Calculated distance to the site's neighbours and change in volume per atom of point defects in crystals that contain tellurium

Using PBEsol as implemented in VASP 6.6.1, we computed the distance to the site's neighbours and change in volume per atom of 14 point defects in crystals that contain tellurium. The table below summarizes these values.

| crystal | crystal structure | defect | mean distance to neighbours (Å) | change in volume (%) |
|---|---|---|---|---|
| Zn3Cd2Te5 | I-4m2 | 10% I | 2.915 | 2.75 |
| CrTe | NiAs type | 8.33% I | 2.864 | 1.68 |
| Cd3TeSe2 | P3m1 | 25% Sb | 2.814 | 2.52 |
| ZnCd2HgTe4 | P3m1 | Bi-doped, cell of 32 atoms | 2.768 | 0.20 |
| Ba2ZnTeO6 | Fm-3m | Y-doped, cell of 30 atoms | 2.763 | 0.00 |
| Cd3Te2Se | Imm2 | 25% Sb | 2.756 | -0.66 |
| InTe | I4/mcm | 6.25% Zn | 2.704 | -2.50 |
| MgZnTe2 | P-4m2 | 6.25% Sb | 2.699 | -0.03 |
| Sb4Te3Se3 | P-1 | P-doped, cell of 30 atoms | 2.648 | -2.34 |
| Cd2HgTe2Se | P3m1 | 25% As | 2.618 | -3.98 |
| PdTe2 | Pa-3 | S-doped, cell of 24 atoms | 2.610 | -1.84 |
| CdTe | zinc blende | 25% Si | 2.570 | -6.66 |
| K4SnTe4 | P-43m | 25% As | 2.562 | -3.18 |
| Ni3TeO6 | R3 | Ta-doped, cell of 40 atoms | 2.006 | -0.80 |

Among these crystals, Zn3Cd2Te5 with 10% I has the largest change in volume per atom at 2.75 %, while CdTe with 25% Si has the smallest at -6.66 %. As a rule, though not without exceptions, a larger change in volume per atom goes along with a larger distance to the site's neighbours in this set. Compare Ta-doped Ni3TeO6 with Cd2HgTe2Se with 25% As. The change in volume per atom is larger for Ta-doped Ni3TeO6 (-0.80 % against -3.98 %), but the distance to the site's neighbours of Ta-doped Ni3TeO6 is smaller (2.006 Å against 2.618 Å).